Results for crystals that contain copper: density of states near the Fermi level and Fermi velocity

So far I have finished 10 crystals that contain copper. The table shows their density of states near the Fermi level and Fermi velocity, all calculated with r2SCAN+SOC in the unnamed code. I did not relax the structures in this step. They come from an earlier relaxation with r2SCAN.

```
crystal	structure	DOS within 0.2 eV of the Fermi level (states/eV per atom)	mean Fermi velocity (×10⁵ m/s)
AlCuRu2	Heusler	1.143	3.61
Ti2AlCu	I4/mmm	1.090	3.22
Ti2CuAg	P3m1	0.743	1.97
ThCu2	P6/mmm	0.681	4.01
Cu2Ir	I4/mmm	0.657	4.11
NbAlCuRh	P4mm	0.591	4.20
Hf2Cu	I4/mmm	0.463	3.79
Cu2Pt	I4/mmm	0.379	7.51
Cu3Pd	Cu3Au type	0.360	7.29
CuAgSn	R3m	0.315	9.71
```

Broadly, a crystal with a higher density of states near the Fermi level has a lower Fermi velocity in these results. The trend fails for AlCuRu2 and Ti2CuAg. AlCuRu2 leads in density of states near the Fermi level, 1.143 states/eV per atom to 0.743 states/eV per atom, and yet its Fermi velocity of 3.61 ×10⁵ m/s is higher than the 1.97 ×10⁵ m/s of Ti2CuAg.